**Calculated work function and density of states near the Fermi level of films that contain titanium**

For 11 films that contain titanium, the work function and density of states near the Fermi level were computed with LDA in SIESTA 5.4.2, and the results appear in the table. The atomic positions and cells came from an earlier relaxation with PBE.

```
crystal        crystal structure    film  work function (eV)  DOS within 0.2 eV of the Fermi level (states/eV per atom)
TiTa3(010)                  Cmmm   9.3 Å                4.37                                                       1.79
TiGe2(001)                  Fddd   6.6 Å                4.19                                                       1.08
Ti2Pd(110)                I4/mmm  11.0 Å                3.91                                                       1.27
HfTiSi2(010)              P2_1/m   7.4 Å                3.77                                                       0.60
TiMo4(110)                  I4/m   5.0 Å                3.73                                                       0.97
ZrTiSi2(100)              Pmn2_1   7.5 Å                3.72                                                       0.61
TiNbB2(010)                 Amm2   9.9 Å                3.70                                                       0.65
Ti4CN3(110)               P4/mmm   4.3 Å                3.20                                                       0.47
Hf2TiCN2(010)               Imm2   6.8 Å                3.00                                                       0.28
ZrTiN(010)                  Cmmm  15.4 Å                2.88                                                       0.82
ZrHfTiN3(010)               Imm2   6.7 Å                2.72                                                       0.35
```

The work function ranged from 2.72 eV for ZrHfTiN3(010) to 4.37 eV for TiTa3(010). Broadly, the crystals with the higher densities of states near the Fermi level were also those with the larger work functions. The tendency did not hold for ZrTiN(010) and HfTiSi2(010). Although ZrTiN(010) had the higher density of states near the Fermi level, 0.82 states/eV per atom against 0.60 states/eV per atom, its work function was smaller (2.88 eV against 3.77 eV). Averaged over the 4 crystals that contain nitrogen, the work function came to 2.95 eV. For the others it was 3.91 eV.